Here you will find calculated values of the volume per atom, minimum direct gap, effective hole mass and effective electron mass for 10 crystals of four elements. The calculations were done with r2SCAN in VASP.

```
crystal,structure,volume per atom (Å³),minimum direct gap (eV),hole mass (mₑ),electron mass (mₑ)
K2VAgS4,Fddd,26.2,1.6,1.239,4.647
La3GeN3O2,Fmm2,14.8,2.4,1.116,0.905
AlIn3Sb2P2,Amm2,28.7,0.4,0.276,0.062
SrHfAl2O6,I-42m,10.1,3.7,1.006,1.124
Al3InSb2As2,P-4m2,27.5,1.3,0.188,0.120
AlGa2SbAs2,Pm,24.8,0.6,0.134,0.071
Cs2CaV4O12,P4/mmm,17.7,2.8,2.763,2.275
Au2SiPbS4,I222,24.1,1.6,0.603,0.534
LuBi2ClO4,P4/mmm,16.5,2.0,0.903,0.277
K6ZnCdH10,I-42m,18.0,4.1,2.179,0.610
```

Of all crystals in the table, K6ZnCdH10 has the largest minimum direct gap (4.1 eV) and AlIn3Sb2P2 the smallest (0.4 eV). Looking at the effective hole mass and the minimum direct gap side by side, the two tend to rise together. Not every pair follows the trend. K2VAgS4, whose effective hole mass is larger than that of SrHfAl2O6 (1.239 mₑ versus 1.006 mₑ), has a minimum direct gap of 1.6 eV, which is smaller than the 3.7 eV found for SrHfAl2O6. Averaged over the 3 crystals that contain antimony, the minimum direct gap is 0.8 eV. For the remaining crystals the mean is 2.6 eV.